Listed are 13 crystals of space group Pm that contain arsenic together with their formation energy and maximum atomic spin moment. The numbers come from calculations with PBE, run in VASP 6.6.1.

| crystal | formation energy (eV/atom) | max. spin moment of an atom (μB) |
|---|---|---|
| Mn2NiRhAs2 | -0.286 | 3.43 |
| V3MnAs2 | -0.303 | 3.12 |
| MnCr11As7 | -0.036 | 2.82 |
| Fe3Rh3AsP2 | -0.421 | 2.41 |
| Mn2CrAs3 | -0.232 | 2.24 |
| Mn3FeAs4 | -0.257 | 2.15 |
| MnCr11AsP6 | -0.344 | 1.63 |
| Cr8Co4AsP11 | -0.518 | 1.46 |
| Cr12B3As2P4 | -0.245 | 1.41 |
| Mn3NiSb3As5 | -0.112 | 1.19 |
| Fe3NiSb7As | -0.089 | 0.95 |
| Fe3NiSb3As5 | -0.152 | 0.56 |
| Li3Ni11As7 | -0.402 | 0.00 |

The highest formation energy in the table belongs to MnCr11As7, at -0.036 eV/atom. At the other end, Cr8Co4AsP11 has the lowest formation energy, at -0.518 eV/atom. The formation energy does not appear to depend in any clear way on the maximum atomic spin moment for these crystals. A mean formation energy of -0.118 eV/atom is found for the 3 crystals that contain antimony, against -0.304 eV/atom for the remaining ones.